Point defects in crystals that contain oxygen: density of states near the Fermi level and maximum shift of a host atom

This log entry collects the density of states near the Fermi level and maximum shift of a host atom of 12 point defects in crystals that contain oxygen, calculated at the PBEsol level in the unnamed code.

| crystal | crystal structure | defect | DOS within 0.4 eV of the Fermi level (states/eV per atom) | max. shift of a host atom (Å) |
|---|---|---|---|---|
| Zr4O | R-3 | Zr interstitial, cell of 31 atoms | 0.7 | 0.679 |
| AuO | C2/c | O vacancy, cell of 31 atoms | 0.2 | 0.560 |
| HfTi2VO8 | Cmm2 | O vacancy (site 4 of 4), cell of 23 atoms | 0.3 | 0.441 |
| Hf2CO | R-3m | O interstitial, cell of 29 atoms | 0.2 | 0.421 |
| AlSi2O6 | C222 | H interstitial, cell of 37 atoms | 0.5 | 0.356 |
| HfNbW2O8 | P2/m | W vacancy, cell of 23 atoms | 0.3 | 0.300 |
| LaCu7O12 | Im-3 | La-on-Cu antisite (6-fold site), cell of 40 atoms | 0.4 | 0.273 |
| LaInO | P4/nmm | H interstitial, cell of 25 atoms | 0.4 | 0.265 |
| Al2NiO4 | spinel | Al vacancy, cell of 27 atoms | 0.3 | 0.234 |
| Mg6ZnCrO8 | P4/mmm | Mg vacancy (site 2 of 3), cell of 31 atoms | 0.0 | 0.149 |
| Ti6NO2 | P-31m | B interstitial, cell of 28 atoms | 0.6 | 0.089 |
| ZnCuO2 | P3m1 | Zn-on-Cu antisite (site 3 of 3), cell of 48 atoms | 0.7 | 0.053 |

No clear relation between density of states near the Fermi level and maximum shift of a host atom shows up in this table. Looking down the maximum shift of a host atom column, the values run from 0.053 Å for the Zn-on-Cu antisite in ZnCuO2 to 0.679 Å for the Zr interstitial in Zr4O.